**Table of bulk modulus, formation energy, Young's modulus and elastic constant C11 for crystals that contain nitrogen**

For 6 crystals that contain nitrogen, the bulk modulus, formation energy, Young's modulus and elastic constant C11 were calculated with PBE using CP2K 2026.2, and the results are collected below.

<table>
<tr><th>crystal</th><th>bulk modulus (GPa)</th><th>formation energy (eV/atom)</th><th>Young's modulus (GPa)</th><th>C11 (GPa)</th></tr>
<tr><td>Hf3TiN4 (Pm-3m)</td><td>271.01</td><td>-1.871</td><td>414.48</td><td>592</td></tr>
<tr><td>Ti4C3N (Pm-3m)</td><td>260.86</td><td>-1.170</td><td>467.15</td><td>532</td></tr>
<tr><td>Hf5SiN8 (F-43m)</td><td>225.38</td><td>-1.601</td><td>287.65</td><td>367</td></tr>
<tr><td>Ge3N4 (Fd-3m)</td><td>198.58</td><td>0.098</td><td>370.72</td><td>331</td></tr>
<tr><td>MgSnN2 (R3m)</td><td>105.89</td><td>-0.123</td><td>140.03</td><td>204</td></tr>
<tr><td>AlIn2P2N (P3m1)</td><td>78.30</td><td>-0.165</td><td>96.76</td><td>133</td></tr>
</table>

Values of formation energy range from -1.871 eV/atom for Hf3TiN4 to 0.098 eV/atom for Ge3N4. Crystals with a higher formation energy tend to have a lower bulk modulus. Ge3N4 runs against this trend: its formation energy is higher than that of AlIn2P2N (0.098 eV/atom against -0.165 eV/atom), yet its bulk modulus is higher (198.58 GPa against 78.30 GPa).